# A table of density, bulk modulus, elastic constant C44 and volume per atom for crystals of two elements

We calculated the density, bulk modulus, elastic constant C44 and volume per atom of 14 crystals of two elements with rVV10, using Quantum ESPRESSO, and list them in the table.

| crystal | structure | density (g/cm³) | bulk modulus (GPa) | C44 (GPa) | volume per atom (Å³) |
|---|---|---|---|---|---|
| ZrAs | rock salt | 6.58 | 113 | 31.38 | 20.97 |
| GeS2 | P4_2/nmc | 3.36 | 36 | 12.82 | 22.55 |
| ZrN | rock salt | 7.06 | 242 | 113.55 | 12.38 |
| GaP | P6_3/mmc | 3.31 | 40 | 2.36 | 25.28 |
| BN | R3m | 2.28 | 137 | 5.64 | 9.05 |
| MgS | zinc blende | 2.04 | 57 | 30.48 | 22.98 |
| InN | rock salt | 7.99 | 151 | 114.02 | 13.39 |
| MgO | rock salt | 3.48 | 153 | 142.59 | 9.61 |
| AlRh | CsCl type | 7.81 | 187 | 105.67 | 13.81 |
| ScN | rock salt | 4.22 | 198 | 165.02 | 11.61 |
| Li3Bi | Fm-3m | 4.98 | 28 | 39.43 | 19.14 |
| CdS | zinc blende | 4.61 | 56 | 23.56 | 26.01 |
| MoTe2 | P6_3/mmc | 7.26 | 40 | 16.54 | 26.76 |
| AlN | P-6m2 | 2.63 | 94 | 22.98 | 12.94 |

- Crystals with a higher bulk modulus tend to have a higher elastic constant C44 as well.
- BN and Li3Bi provide a counterexample. The bulk modulus of BN is higher (137 GPa against 28 GPa), but the elastic constant C44 of BN is lower (5.64 GPa against 39.43 GPa).
- Among these crystals, GaP has the lowest elastic constant C44, 2.36 GPa, and ScN the highest, 165.02 GPa.